This table holds calculated values for 12 crystals of space group Pm. It gives their mean nearest-neighbour distance and density. PBEsol in VASP was used. The mean atomic mass comes from the formula, not from the calculations.

```
crystal,mean atomic mass (u),mean nearest-neighbour distance (Å),density (g/cm³)
Ga2B2SbAsN2,48.22,1.8158,5.9
Al2GaBP2N2,28.06,1.8685,3.5
ScAlN2,24.99,2.0912,4.2
Co2Ir2Si3Ge,82.40,2.3222,10.7
MgZn3S4,43.59,2.3325,3.6
Al3Ga3Sb2As2P2,62.12,2.4411,4.3
Al2Ga2Sb3P,73.71,2.5188,4.6
Al2Ga2Sb3As,79.20,2.5672,4.8
MgZn2Hg2Te3S2,100.32,2.5751,6.0
Ni3Sn2BiSb,106.32,2.5847,9.6
Al5Ga3In2Sb10,89.57,2.6696,4.9
Pb8Se5S3,134.29,2.9687,8.1
```

The density is highest for Co2Ir2Si3Ge (10.7 g/cm³) and lowest for Al2GaBP2N2 (3.5 g/cm³). The mean atomic mass and the density tend to rise together. A higher mean atomic mass mostly goes with a higher density. The tendency does not hold for Al2Ga2Sb3P and Ga2B2SbAsN2. The mean atomic mass of Al2Ga2Sb3P is higher (73.71 u, against 48.22 u for Ga2B2SbAsN2). Its density is lower (4.6 g/cm³, against 5.9 g/cm³). Al2Ga2Sb3P has heavier atoms, yet it is less dense than Ga2B2SbAsN2. The reason is that its atoms take up more room. The volume per atom is 26.625 Å³ for Al2Ga2Sb3P and 13.602 Å³ for Ga2B2SbAsN2. Mean density of the 6 crystals that contain aluminium: 4.4 g/cm³. Mean density of the others: 7.3 g/cm³.